### Calculated Young's modulus and mean nearest-neighbour distance for crystals that contain tungsten

Below are the Young's modulus and mean nearest-neighbour distance of 7 crystals that contain tungsten, all calculated with PBEsol in the unnamed code.

| crystal | structure | Young's modulus (GPa) | mean nearest-neighbour distance (Å) |
|---|---|---|---|
| TaW7 | Cmmm | 371.67 | 2.726 |
| RuW | WC type | 349.83 | 2.724 |
| Ir3Ru3W2 | P-6m2 | 561.39 | 2.686 |
| WMoSi4 | Imma | 456.78 | 2.589 |
| AlRuWC | P-6m2 | 271.90 | 2.229 |
| W2S3O3 | C2/m | 75.43 | 2.005 |
| WN2 | P-6m2 | 595.05 | 1.634 |

Of all the crystals here, TaW7 has the largest mean nearest-neighbour distance (2.726 Å) and WN2 the smallest (1.634 Å). No clear link shows up between the mean nearest-neighbour distance and the Young's modulus in this set. With 2.724 Å for RuW and 2.686 Å for Ir3Ru3W2, the mean nearest-neighbour distance is close, but the Young's modulus comes out at 349.83 GPa and 561.39 GPa respectively.